## Calculated bulk modulus, shear modulus and Debye temperature of crystals of space group Pm

Using EAM in LAMMPS 22 Jul 2025, bulk modulus, shear modulus and Debye temperature were calculated for 7 crystals of space group Pm, and the table gives the results. Unlike the other columns, the mean atomic mass comes from the formula, not from the calculations.

```
crystal      bulk modulus (GPa)  shear modulus (GPa)  elastic Debye temperature (K)  mean atomic mass (u)
Fe3Ni5                      150                59.66                            394                  57.6
Fe3Co2Ni6Pd                 154                57.08                            374                  62.0
Fe3Co3Ni5Pt                 170                59.36                            359                  69.4
Fe3CoNi6Pt2                 181                56.82                            327                  80.7
Fe3Pd5                      176                54.16                            317                  87.5
FeNi2Pt                     193                56.71                            307                  92.1
Fe3Pt5                      219                62.28                            265                 142.9
```

Of the crystals in the table, Fe3Pt5 has the highest shear modulus, 62.28 GPa, and Fe3Pd5 the lowest shear modulus, 54.16 GPa. Across the table, the mean atomic mass and the shear modulus vary without a clear connection. Down the group, the shear modulus shows no steady trend: Fe3Ni5 59.66 GPa, Fe3Pd5 54.16 GPa, Fe3Pt5 62.28 GPa.